**Results for crystals that contain gallium: effective electron mass, volume per atom and minimum direct gap**

Here are the effective electron mass, volume per atom and minimum direct gap I got for 7 crystals that contain gallium. All values were calculated in VASP with PBEsol.

```
crystal,electron mass (mₑ),volume per atom (Å³),minimum direct gap (eV)
Y2ScGaN4 (R-3m),0.31,12.26,1.3
Al4GaIn3O12 (R3),0.30,9.98,2.7
Sc2AlGaS5O (Cm),0.46,18.18,0.6
Ga4P3F3 (Cm),0.16,16.96,1.9
AlGa4In2P7 (Imm2),0.28,21.58,1.2
Al6GaInN8 (C2/m),0.35,9.05,3.1
Al2GaN3 (Cm),0.27,10.77,3.3
```

AlGa4In2P7 had the largest volume per atom in the table (21.58 Å³), and Al6GaInN8 had the smallest volume per atom (9.05 Å³). The minimum direct gap and the volume per atom tended to move in opposite directions: where the minimum direct gap was larger, the volume per atom was mostly smaller. This did not hold for Ga4P3F3 compared with Y2ScGaN4. With a larger minimum direct gap of 1.9 eV against 1.3 eV, Ga4P3F3 still had a larger volume per atom, 16.96 Å³ against 12.26 Å³. Taking only the 3 crystals that contain nitrogen, I got a mean volume per atom of 10.69 Å³. The others gave a mean of 16.68 Å³.